Point defects in crystals that contain fluorine: calculated maximum atomic spin moment, defect formation energy and maximum gap near the Fermi level

For 8 point defects in crystals that contain fluorine, the table gives the maximum atomic spin moment, defect formation energy and maximum gap near the Fermi level. These values come from calculations with PBE, carried out in VASP 6.6.1.

| crystal | crystal structure | defect | max. spin moment of an atom (μB) | defect formation energy (eV) | max. gap near the Fermi level (eV) |
|---|---|---|---|---|---|
| AgHF2 | R-3m | Ag vacancy, cell of 51 atoms | 0.079 | 0.61 | 1.94 |
| CsHF2 | I4/mcm | H vacancy, cell of 31 atoms | 0.446 | 3.65 | 4.65 |
| LiHF2 | R-3m | H vacancy, −2% biaxial strain in the (0001) plane, cell of 31 atoms | 0.432 | 3.88 | 6.82 |
| BaZnBO3F | P-6 | F vacancy, cell of 27 atoms | 0.097 | 5.36 | 1.87 |
| Na5LiF6 | P-3m1 | Na vacancy (site 3 of 3), cell of 35 atoms | 0.110 | 5.86 | 6.27 |
| Cs2NaYF6 | Fm-3m | Cs vacancy, cell of 29 atoms | 0.076 | 6.41 | 6.92 |
| Mg3ZnF8 | Pmmm | Mg vacancy (site 3 of 3), cell of 35 atoms | 0.338 | 12.00 | 5.52 |
| CaF2 | I4/mmm | Ca vacancy, +1% biaxial strain in the (001) plane, cell of 23 atoms | 0.158 | 13.48 | 7.20 |

The maximum atomic spin moment spans from 0.076 μB for the Cs vacancy in Cs2NaYF6 up to 0.446 μB for the H vacancy in CsHF2. If we set the maximum atomic spin moment against the defect formation energy, no clear pattern emerges for these crystals. Averaged over the 3 crystals that contain hydrogen, the maximum atomic spin moment comes to 0.319 μB. For the remaining crystals the mean is 0.156 μB. Each defect is neutral, and its energy is for atoms exchanged with the pure elements.